### Calculated maximum gap near the Fermi level, change in volume per atom and distance to the site's neighbours for point defects in crystals that contain carbon

We calculate the maximum gap near the Fermi level, change in volume per atom and distance to the site's neighbours of 12 point defects in crystals that contain carbon with PBE in GPAW and collect the values in the table below.

| crystal | crystal structure | defect | max. gap near the Fermi level (eV) | change in volume (%) | mean distance to neighbours (Å) |
|---|---|---|---|---|---|
| Al2CS | R3m | Cl-doped, cell of 28 atoms | 0.829 | 0.45 | 2.5548 |
| LiBC | P6_3/mmc | Ag-doped, cell of 54 atoms | 0.782 | 2.16 | 2.4826 |
| Si5GeC4 | I-4 | Sn-doped, cell of 40 atoms | 0.925 | 2.27 | 2.1814 |
| GeSnC2 | P3m1 | 12.5% Sb | 0.936 | 2.00 | 2.1768 |
| Si3SnC4 | R3m | In-doped, cell of 32 atoms | 0.435 | -0.19 | 2.1492 |
| GeSiC2 | P-4m2 | Ga-doped, cell of 32 atoms | 1.444 | 0.47 | 2.0467 |
| Cs4PdPtC4 | P-3m1 | Ag-doped, cell of 40 atoms | 1.292 | 0.89 | 2.0303 |
| Si6GeC5 | P31m | B-doped, cell of 36 atoms | 1.142 | 0.99 | 1.9637 |
| SnC7 | P-43m | Sb-doped, cell of 32 atoms | 0.915 | 0.28 | 1.9406 |
| Ti2Si3C5 | P3m1 | V-doped, cell of 30 atoms | 1.117 | -0.89 | 1.9308 |
| SiC | I-4m2 | 6.25% B, +1% biaxial strain in the (001) plane | 1.064 | -1.35 | 1.7671 |
| SnC | zinc blende | 25% B | 1.095 | -17.19 | 1.7484 |

The distance to the site's neighbours peaks at 2.5548 Å for Cl-doped Al2CS and bottoms out at 1.7484 Å for SnC with 25% B. Crystals with a larger distance to the site's neighbours mostly have a larger change in volume per atom as well. Cl-doped Al2CS breaks the pattern relative to GeSnC2 with 12.5% Sb. Its distance to the site's neighbours is larger (2.5548 Å against 2.1768 Å), and still its change in volume per atom is smaller (0.45 % against 2.00 %). Nearly equal distances to the site's neighbours, 1.7671 Å for SiC with 6.25% B and 1.7484 Å for SnC with 25% B, come with changes in volume per atom that differ clearly, -1.35 % and -17.19 %.